**Crystals that contain selenium, computed mean nearest-neighbour distance, density and band gap**

For 17 crystals that contain selenium, mean nearest-neighbour distance, density and band gap were calculated with r2SCAN, using the unnamed plane-wave code. The results are tabulated below.

```
crystal            mean nearest-neighbour distance (Å)  density (g/cm³)  band gap (eV)
AlInCu2Se4 (I-4)                                 2.440             5.27          0.691
Sc2Ge2Te4Se (Cm)                                 2.745             5.35          0.744
Zn2InAgSe4 (Cm)                                  2.484             5.49          0.463
Pb6Te2Se3S (P3m1)                                3.105             7.97          0.721
Al3GaHg2Se4 (Cm)                                 2.690             5.15          1.746
Cd3Te2Se (Cm)                                    2.734             5.62          0.845
In2CdSe4 (I-4)                                   2.615             5.31          1.455
ZrHf3Se8 (P2/m)                                  2.637             6.86          0.341
BaHgSe2 (R-3m)                                   2.645             4.67          2.191
MgCdSe2 (Cm)                                     2.592             4.45          2.062
AlAgSe2 (P-4m2)                                  2.473             4.94          1.313
ZrSe2 (fluorite)                                 2.851             5.80          0.000
Sn2SeS (P4/mmm)                                  2.961             5.57          0.000
Zn2SeS (P2)                                      2.397             5.24          1.665
Sc4SeS2O3 (C2)                                   2.251             3.77          1.425
Cd4HgTe4Se (R3m)                                 2.783             6.06          0.395
MoSe3 (ReO3 type)                                2.460             4.64          0.000
```

Density and mean nearest-neighbour distance tend to rise together: where density is higher, mean nearest-neighbour distance is usually larger. Zn2InAgSe4 and Al3GaHg2Se4 break the pattern. Density: 5.49 g/cm³ for Zn2InAgSe4, 5.15 g/cm³ for Al3GaHg2Se4. Mean nearest-neighbour distance: 2.484 Å for Zn2InAgSe4, 2.690 Å for Al3GaHg2Se4, so the mean nearest-neighbour distance of Zn2InAgSe4 is smaller. Zn2SeS is also an exception: it has the higher density (5.24 g/cm³ against 4.45 g/cm³ for MgCdSe2), yet its mean nearest-neighbour distance is smaller, at 2.397 Å against 2.592 Å.